**Point defects in crystals that contain tantalum: calculated maximum gap near the Fermi level and maximum atomic spin moment**

The following table summarizes calculated maximum gap near the Fermi level and maximum atomic spin moment for 17 point defects in crystals that contain tantalum. The calculations employed r2SCAN as implemented in VASP 6.6.1. The geometries used here were obtained from an earlier relaxation with PBEsol.

| crystal | crystal structure | defect | max. gap near the Fermi level (eV) | max. spin moment of an atom (μB) |
|---|---|---|---|---|
| Na2TaNbO6 | R3 | Hf-doped, cell of 40 atoms | 4.619 | 0.1 |
| TaInO4 | P2/c | In-on-Ta antisite, cell of 24 atoms | 3.972 | 0.5 |
| LiTaO3 | R3c | Li vacancy, cell of 39 atoms | 3.946 | 0.1 |
| Y2TaNbO8 | C2 | Ba-doped, cell of 24 atoms | 3.932 | 0.2 |
| YTaO4 | P2/c | H-doped, cell of 24 atoms | 3.773 | 0.6 |
| Li2TaSbO6 | R3 | Li vacancy (site 1 of 2), cell of 39 atoms | 3.600 | 0.1 |
| NaLiTaNbO6 | R3 | Na vacancy, cell of 39 atoms | 3.414 | 0.1 |
| LaYTa2O8 | C2 | Ta vacancy (site 2 of 2), cell of 23 atoms | 3.121 | 0.4 |
| Li3TaO4 | Pmn2_1 | Ta interstitial, cell of 33 atoms | 3.096 | 0.3 |
| RbTaO3 | C2/m | 8.33% N | 2.097 | 0.5 |
| LuScTa2O8 | P2 | Ir-doped, cell of 24 atoms | 2.070 | 1.1 |
| Ta2O5 | Pmmn | 25% Ce | 1.814 | 0.3 |
| LaTa3O9 | C2/m | N-doped, cell of 26 atoms | 1.508 | 0.5 |
| GdTaO4 | C2/c | P-doped, cell of 24 atoms | 1.236 | 6.8 |
| Ta2NiO6 | P4_2/mnm | Fe-doped, cell of 36 atoms | 1.192 | 3.7 |
| TaAlO4 | Cmmm | W-doped, cell of 24 atoms | 1.079 | 0.7 |
| TaVO5 | P4/nmm | V vacancy, cell of 27 atoms | 0.517 | 1.0 |

Among the crystals considered, Hf-doped Na2TaNbO6 has the largest maximum gap near the Fermi level (4.619 eV), while the V vacancy in TaVO5 has the smallest (0.517 eV). A larger maximum atomic spin moment is, for the most part, accompanied by a smaller maximum gap near the Fermi level. A counterexample is given by H-doped YTaO4 and Ta2O5 with 25% Ce. With a maximum atomic spin moment of 0.6 μB, H-doped YTaO4 exceeds Ta2O5 with 25% Ce (0.3 μB) in this respect, but its maximum gap near the Fermi level, 3.773 eV, is larger than the 1.814 eV found for Ta2O5 with 25% Ce. The 3 crystals that contain niobium have a mean maximum gap near the Fermi level of 3.988 eV, compared with 2.359 eV for the remaining entries.